For 10 films that contain palladium, the work function and density of states near the Fermi level were calculated with PBEsol, using SIESTA. The table collects the results. Before these calculations, all structures were relaxed with a different method, PBE.

```
crystal         crystal structure    film  work function (eV)  DOS within 0.2 eV of the Fermi level (states/eV per atom)
NiPdSi2(010)               Pmc2_1   5.9 Å               4.216                                                      0.570
FePd(11-20)                  R-3m   5.4 Å               4.277                                                      0.869
PdPtSi2(010)               P2_1/m   5.4 Å               4.669                                                      0.426
VNiPd(110)                   Imm2   8.6 Å               4.721                                                      1.246
NbPd3(100)                 I4/mmm   7.9 Å               4.562                                                      0.945
Mg4ZnPd(100)                 C2/m  10.0 Å               2.682                                                      0.343
PdSb2(001)                   Pa-3   9.8 Å               4.419                                                      0.420
BaPd2BiSb(010)               Pmm2  17.1 Å               3.542                                                      0.561
Pd2SiGe(100)                 Pmma   9.8 Å               4.685                                                      0.239
NiPdSiGe(110)                Pmm2   4.7 Å               4.700                                                      0.345
```

The highest density of states near the Fermi level belongs to VNiPd(110) (1.246 states/eV per atom), the lowest density of states near the Fermi level to Pd2SiGe(100) (0.239 states/eV per atom). Sorting by density of states near the Fermi level leaves the work function without a recognisable pattern.